The table lists lattice parameter c, formation energy and band gap for 7 crystals of space group Pmm2 that contain nitrogen. All values were calculated with rev-vdW-DF2 in Quantum ESPRESSO.

```
crystal	c (Å)	formation energy (eV/atom)	band gap (eV)
In2B2PN3	5.5922	0.634	0.0
GaB3As2N2	5.5140	0.137	0.3
InB3As2N2	5.8032	0.359	0.0
AlB3As2N2	5.5007	-0.029	0.3
GaBN2	5.0815	-0.492	2.2
B2AsN	5.2161	0.070	0.6
B2PN	5.0523	-0.279	1.3
```

Where the band gap is larger, the lattice parameter c is mostly smaller. The tendency does not hold for GaBN2 and B2PN. Here GaBN2 has the larger band gap, 2.2 eV against 1.3 eV, but a larger lattice parameter c, 5.0815 Å against 5.0523 Å. Down the group, with only one element changed, the lattice parameter c rises steadily: AlB3As2N2 5.5007 Å, GaB3As2N2 5.5140 Å, InB3As2N2 5.8032 Å.